This page collects calculated band gaps for 10 crystals of space group P6_3mc. The calculations used HSE06 in PySCF 2.15.1. The geometries come from an earlier relaxation with PBE+D3(BJ). Note on the mass column: these values come from the formulas, not from the calculations.

| crystal | mean atomic mass (u) | band gap (eV) |
|---|---|---|
| VBiC2 | 71 | 0.4 |
| VSbC2 | 49 | 0.4 |
| SnSe2 | 92 | 0.7 |
| In2SbI | 120 | 0.8 |
| MoSeS | 69 | 1.2 |
| SnSeS | 77 | 1.2 |
| WSeS | 98 | 1.3 |
| BiTeF | 119 | 1.4 |
| HfSeS | 97 | 1.4 |
| BiTeCl | 124 | 1.7 |

A higher mean atomic mass mostly goes with a larger band gap here. In2SbI breaks the pattern when set beside HfSeS. Its mean atomic mass is higher (120 u against 97 u). Its band gap, however, is smaller (0.8 eV against 1.4 eV). In2SbI has a mean atomic mass of 120 u and BiTeF one of 119 u. Their band gap values, 0.8 eV and 1.4 eV, lie well apart.